For 9 crystals that contain europium, we calculate the maximum zone-centre phonon frequency without LO shift and volume per atom with MACE-MPA-0, running the calculations in MACE, and collect the results in the table below.

| crystal | structure | max. phonon at Γ, no LO shift (cm⁻¹) | volume per atom (Å³) |
|---|---|---|---|
| EuZnSe2 | R-3m | 157.98 | 24.035 |
| EuTlSeS | R3m | 176.98 | 29.241 |
| EuZnCdP2 | P3m1 | 267.11 | 21.727 |
| Eu3CdO4 | Pm-3m | 269.71 | 15.790 |
| EuAlPtGe2 | Imm2 | 300.14 | 20.315 |
| Eu3CoO4 | Pm-3m | 308.75 | 14.948 |
| EuRu4P12 | Im-3 | 408.07 | 15.651 |
| LaEuO3 | P3m1 | 418.17 | 15.915 |
| EuHfSO2 | P4/mmm | 485.59 | 17.311 |

Where the maximum zone-centre phonon frequency without LO shift is higher, the volume per atom tends to be smaller. The trend does not hold for EuHfSO2 and Eu3CoO4. The maximum zone-centre phonon frequency without LO shift of EuHfSO2 (485.59 cm⁻¹) exceeds that of Eu3CoO4 (308.75 cm⁻¹), while the volume per atom of EuHfSO2 (17.311 Å³) is larger than the 14.948 Å³ of Eu3CoO4. The largest volume per atom belongs to EuTlSeS (29.241 Å³) and the smallest to Eu3CoO4 (14.948 Å³).